**Calculated distance to the site's neighbours and maximum atomic spin moment for sulfur-doped crystals**

Using VASP 6.6.1 with r2SCAN, we computed the distance to the site's neighbours and maximum atomic spin moment of 8 sulfur-doped crystals. The table gives the values.

| crystal | crystal structure | defect | mean distance to neighbours (Å) | max. spin moment of an atom (μB) |
|---|---|---|---|---|
| KIF4 | I4/mcm | S-doped, cell of 24 atoms | 1.782 | 0.4 |
| BaIF | P4/nmm | S-doped, cell of 24 atoms | 2.951 | 0.4 |
| KNa3I4 | Pm-3m | S-doped, cell of 32 atoms | 3.069 | 0.4 |
| BaI2 | P-62m | S-doped, cell of 27 atoms | 3.198 | 0.4 |
| BP | – | S-doped, sheet, cell of 32 atoms | 1.846 | 0.1 |
| CdCl2 | – | S-doped, sheet, cell of 36 atoms | 2.591 | 0.5 |
| MnH4Cl2O2 | C2/m | S-doped, cell of 36 atoms | 2.198 | 4.5 |
| RbBr | rock salt | S-doped, cell of 32 atoms | 3.441 | 0.5 |

S-doped RbBr came out with the largest distance to the site's neighbours, 3.441 Å, while S-doped KIF4 had the smallest distance to the site's neighbours, 1.782 Å. In this table, the maximum atomic spin moment and the distance to the site's neighbours showed no clear relation to each other.